This table covers 18 films that contain yttrium. The columns give mean nearest-neighbour distance, minimum direct gap and ionisation energy, calculated with PBEsol using VASP.

```
crystal,crystal structure,film,mean nearest-neighbour distance (Å),minimum direct gap (eV),ionisation energy (eV)
YAl2InN4(010),–,"12 Å, Y at the surface",1.962,0.96,3.1
YAlO3(11-20),R-3c,10.5 Å,1.933,4.11,6.6
YNbO4(010),C2/c,5.5 Å,1.904,4.02,7.1
Y2HfO5(001),Cmcm,10.8 Å,2.082,3.29,4.4
LaYS3(11-20),P3m1,6.7 Å,2.647,2.18,4.4
YCuSO(11-20),R3m,5.7 Å,2.119,1.64,3.9
YZnPO(11-20),R-3m,3.8 Å,2.209,1.94,4.8
La2LuYO6(11-20),P3m1,5.6 Å,2.179,2.62,3.9
YSc3InN5(010),Imm2,4.6 Å,2.176,1.01,3.8
YCuO2(11-20),R-3m,7.0 Å,1.887,2.32,4.0
LaY2ScO6(010),–,"8 Å, Sc at the surface",2.094,3.04,4.9
LaYO3(11-20),P-3m1,3.8 Å,2.162,2.96,4.4
LuYO3(11-20),P3m1,3.6 Å,2.072,3.12,4.7
Y2O3(0001),R-3c,7.5 Å,2.145,3.15,4.2
Y3Al3Se2O7(11-20),–,"8 Å, Se at the surface",2.010,2.60,6.9
YInTeSe(11-20),R3m,4.2 Å,2.834,1.65,5.0
YOF(0001),R-3m,18.8 Å,2.294,4.74,6.4
Y2AlInN4(11-20),P3m1,3.6 Å,1.990,1.47,3.8
```

The minimum direct gap ranges from 0.96 eV for YAl2InN4(010) to 4.74 eV for YOF(0001). On the whole, the minimum direct gap follows the ionisation energy upward. YInTeSe(11-20) and Y2O3(0001) go against the tendency. The ionisation energy is higher for YInTeSe(11-20), at 5.0 eV against 4.2 eV. Its minimum direct gap is still smaller, at 1.65 eV against 3.15 eV. Y3Al3Se2O7(11-20) likewise runs against the tendency when compared with Y2HfO5(001). The ionisation energy of Y3Al3Se2O7(11-20) is 6.9 eV, which is higher than the 4.4 eV of Y2HfO5(001). Its minimum direct gap, however, is 2.60 eV and thus smaller than 3.29 eV. For the 3 crystals that contain nitrogen, the mean minimum direct gap is 1.15 eV. For the rest it is 2.89 eV.